**Crystals of space group I4mm: band gap and lattice parameter a**

This table gathers calculated band gap and lattice parameter a for 10 crystals of space group I4mm. The calculations were done in SIESTA 5.4.2 with PBEsol+U. Unlike the other columns, the mean atomic mass is not calculated here but taken from the formula.

```json
[
  {"crystal": "KNaMnF4", "band gap (eV)": 2.2, "a (Å)": 4.1521, "mean atomic mass (u)": 28},
  {"crystal": "KMnTlF4", "band gap (eV)": 2.2, "a (Å)": 4.1889, "mean atomic mass (u)": 53},
  {"crystal": "RbKMnF4", "band gap (eV)": 2.7, "a (Å)": 4.2040, "mean atomic mass (u)": 36},
  {"crystal": "CsKMnF4", "band gap (eV)": 3.0, "a (Å)": 4.2427, "mean atomic mass (u)": 43},
  {"crystal": "TaVO5", "band gap (eV)": 0.2, "a (Å)": 5.1093, "mean atomic mass (u)": 45},
  {"crystal": "TiWO5", "band gap (eV)": 0.8, "a (Å)": 5.1651, "mean atomic mass (u)": 45},
  {"crystal": "TaNbO5", "band gap (eV)": 1.1, "a (Å)": 5.2488, "mean atomic mass (u)": 51},
  {"crystal": "ZrWO5", "band gap (eV)": 1.2, "a (Å)": 5.2968, "mean atomic mass (u)": 51},
  {"crystal": "WSnO5", "band gap (eV)": 1.8, "a (Å)": 5.3195, "mean atomic mass (u)": 55},
  {"crystal": "TaSbO5", "band gap (eV)": 1.4, "a (Å)": 5.3262, "mean atomic mass (u)": 55}
]
```

The lattice parameter a and the mean atomic mass mostly rise together here. The tendency does not hold everywhere. Compare TiWO5 and KMnTlF4: the lattice parameter a is 5.1651 Å for TiWO5 and 4.1889 Å for KMnTlF4, while the mean atomic mass is 45 u for TiWO5 and 53 u for KMnTlF4, so the mean atomic mass of TiWO5 is lower. Of the crystals in the table, TaSbO5 has the largest lattice parameter a, at 5.3262 Å, and KNaMnF4 has the smallest lattice parameter a, at 4.1521 Å. With lattice parameters a of 4.1889 Å and 4.2040 Å, KMnTlF4 and RbKMnF4 are nearly alike in this respect, yet the mean atomic mass of KMnTlF4 is 53 u and that of RbKMnF4 is 36 u. Taking only the 4 crystals that contain potassium, we get a mean lattice parameter a of 4.1969 Å. The other crystals give 5.2443 Å.